For 9 crystals that contain iron, the maximum atomic spin moments below were calculated with r2SCAN using VASP. All calculations use structures relaxed earlier with PBEsol. The formula, not the calculation, gives the mean atomic mass. These calculations say nothing about whether every crystal listed can be made. Some of them exist only on paper.

| crystal | structure | max. spin moment of an atom (μB) | mean atomic mass (u) |
|---|---|---|---|
| LiFeSO | P4/nmm | 4.04 | 27.71 |
| SrZrFe2O6 | R32 | 3.86 | 38.65 |
| Ba2FeSnO6 | Pmmm | 3.66 | 54.52 |
| MnFeNi6 | P4/mmm | 3.60 | 57.87 |
| Mn2FePt | Pmmm | 3.33 | 90.20 |
| Fe3Ni8Rh | C2/m | 3.16 | 61.67 |
| MnFe7CoNi5 | P4mm | 2.94 | 57.02 |
| FeCo4W3P4 | Pm | 2.53 | 80.58 |
| FeCoSn2 | P6/mmm | 2.39 | 88.05 |

LiFeSO has the largest maximum atomic spin moment in the table (4.04 μB), FeCoSn2 the smallest maximum atomic spin moment (2.39 μB). The maximum atomic spin moment mostly falls as the mean atomic mass rises, being smaller in crystals whose mean atomic mass is higher.

Against this, Mn2FePt has a higher mean atomic mass than MnFe7CoNi5 (90.20 u against 57.02 u) but a larger maximum atomic spin moment (3.33 μB against 2.94 μB). The 3 crystals that contain cobalt have a mean maximum atomic spin moment of 2.62 μB, the others one of 3.61 μB.